**Formation energy and maximum atomic spin moment across crystals of three elements**

This table covers 18 crystals of three elements. It shows formation energy and maximum atomic spin moment. These were computed with PBE, using VASP 6.6.1. The mean atomic mass is not a calculated result. It follows from the formula.

```
crystal,mean atomic mass (u),formation energy (eV/atom),max. spin moment of an atom (μB)
TaCoW (P3m1),141.2,0.283,0.88
FeNi7Pt6 (P4/mmm),116.9,-0.039,2.90
La11In9Ni4 (Cmmm),116.5,-0.514,0.00
CdCoSn4 (I4/mcm),107.7,0.056,0.39
Tl4Ni6B (P6_3/mmc),107.3,0.051,0.00
LaMn2Rh (Ama2),87.9,-0.118,3.31
CaNi4Sn2 (I4/mcm),73.2,-0.339,0.00
Ti6GaPb (Pm-3),70.5,-0.166,0.06
Sr2Cr3Ge2 (Pmma),68.1,-0.051,2.94
NbCrFe (Cm),66.9,-0.073,1.38
Cr5Al2Ga11 (Amm2),60.0,-0.013,2.41
Fe2CoNi5 (Pmmm),58.0,-0.078,2.84
CaMn2Ga2 (I4/mmm),57.9,-0.127,2.93
Fe2Co2Ni (Imm2),57.6,0.009,2.63
Fe2CoNi2 (I4/mmm),57.6,-0.026,2.80
Cs3FeF6 (Fm-3m),56.9,-2.584,4.16
LaNiB2 (P4_1),54.8,-0.275,0.00
Ti4Ni4Si7 (I4/mmm),41.5,-0.712,0.00
```

In this table, maximum atomic spin moment and mean atomic mass show no clear relation. Group the crystals. 6 of them contain iron, with a mean maximum atomic spin moment of 2.79 μB. The others give a mean of 1.08 μB.